Results for crystals that contain copper: volume per atom and net spin moment per atom

Below are the volume per atom and net spin moment per atom of 7 crystals that contain copper. All values come from calculations with PBE+U in VASP 6.6.1.

```
crystal,volume per atom (Å³),net moment per atom (μB)
Eu2Cu3As2P2 (Ibam),19.5,1.54
Ba2Co2CuO5 (Immm),14.2,0.00
Ca2VCu2O5 (Cmmm),12.7,0.00
V4CuO11 (Cm),12.3,0.06
NiCu5O4 (Pmn2_1),12.2,0.30
Nb2MnCu2O8 (C2/c),12.1,0.23
CrCu2GeO5 (P4/nmm),11.3,0.22
```

Of the crystals in the table, Eu2Cu3As2P2 has the largest volume per atom (19.5 Å³) and CrCu2GeO5 has the smallest volume per atom (11.3 Å³). The net spin moment per atom does not rise or fall with the volume per atom in any consistent manner here.